Table of band gaps for crystals of 5 elements

For 9 crystals of 5 elements, the band gaps were calculated with LDA, using GPAW, and are summarised in the table. Relaxation of the structures had been carried out beforehand with r2SCAN. Mean atomic masses were determined from the formulae and are not outputs of the calculations.

| crystal | band gap (eV) | mean atomic mass (u) |
|---|---|---|
| CaH2CClO3 (C2/m) | 3.480 | 17.2 |
| CsKSnH6O6 (R3) | 3.456 | 26.2 |
| ZnAg2SiSO3 (Pc) | 0.672 | 48.7 |
| Ba4ZrHf2TiO12 (P4/mmm) | 2.309 | 61.9 |
| Al2Ga2SbAs2P (C2) | 0.636 | 62.0 |
| Al2Ga2SbAs2P (Fmm2) | 0.695 | 62.0 |
| Cs3RbLi2In2I12 (R3m) | 0.929 | 112.5 |
| AlGaInBiSb4 (Aem2) | 0.000 | 113.4 |
| CdHgPbTe2Se (Cm) | 0.578 | 142.4 |

The mean atomic mass and the band gap tend to move in opposite directions, a higher mean atomic mass usually being accompanied by a smaller band gap. The tendency does not hold for Cs3RbLi2In2I12 compared with ZnAg2SiSO3. With mean atomic mass values of 112.5 u and 48.7 u, their band gaps are 0.929 eV and 0.672 eV, so the band gap of Cs3RbLi2In2I12 is larger.

Band gaps calculated with LDA are usually smaller than measured ones.